For 7 crystals that contain germanium, the densities of states near the Fermi level were calculated with LDA, using GPAW. The results are given in the following table. These calculations were performed on structures relaxed in advance with r2SCAN+rVV10. The mean atomic mass given in the table was not a result of the calculations but followed directly from the chemical formula.

| crystal | structure | mean atomic mass (u) | DOS within 0.2 eV of the Fermi level (states/eV per atom) |
|---|---|---|---|
| Ge2Te3 | P-31m | 105.61 | 0.42 |
| GePbC2 | R3m | 75.96 | 0.36 |
| ZnGeSe2 | P4mm | 73.99 | 0.25 |
| HfSi3Ge2C2 | P3m1 | 54.00 | 0.30 |
| Mg2CdGeS4 | Cm | 45.24 | 0.03 |
| SiGe3C2 | P3m1 | 45.00 | 0.29 |
| GeC | P3m1 | 42.32 | 0.19 |

The highest density of states near the Fermi level in the table was found for Ge2Te3 (0.42 states/eV per atom), the lowest for Mg2CdGeS4 (0.03 states/eV per atom). The density of states near the Fermi level and the mean atomic mass tended to rise together: where the density of states near the Fermi level was higher, the mean atomic mass was usually higher as well. This did not hold for HfSi3Ge2C2 and ZnGeSe2. The density of states near the Fermi level of HfSi3Ge2C2, 0.30 states/eV per atom, exceeded that of ZnGeSe2, 0.25 states/eV per atom, but the mean atomic mass of HfSi3Ge2C2 was lower, at 54.00 u against 73.99 u.